A look at maximum atomic spin moments in crystals that contain manganese

For 12 crystals that contain manganese, we calculated the maximum atomic spin moments. The calculations used r2SCAN and were carried out in VASP. The crystal structures were relaxed beforehand with PBE+U. The mean atomic mass needs no simulation. Each formula determines it.

```
crystal,structure,max. spin moment of an atom (μB),mean atomic mass (u)
V2MnBe2O6,Pnnm,4.4,24.6
Mn3Co2SbO8,R-3m,4.3,38.0
Sr2ScMn3O7,Pmmm,4.1,38.2
Mn4ZnCoO8,F-43m,3.9,33.7
NaSrMnF6,C2/c,3.7,31.1
Mn6Ag3O13,C2/m,3.6,39.1
Li4Mn3In3O12,F222,3.5,33.1
Na2La2Mn3O10,I4/mmm,2.9,38.2
Sr3Mn3B2O12,P-62m,2.9,32.1
BaMnGe3O9,P-6c2,2.9,39.6
RbK3Mn2F12,P-4m2,2.8,30.0
Na6VMn2F18,P-3m1,2.8,23.7
```

The maximum atomic spin moment and the mean atomic mass do not follow each other in any obvious way.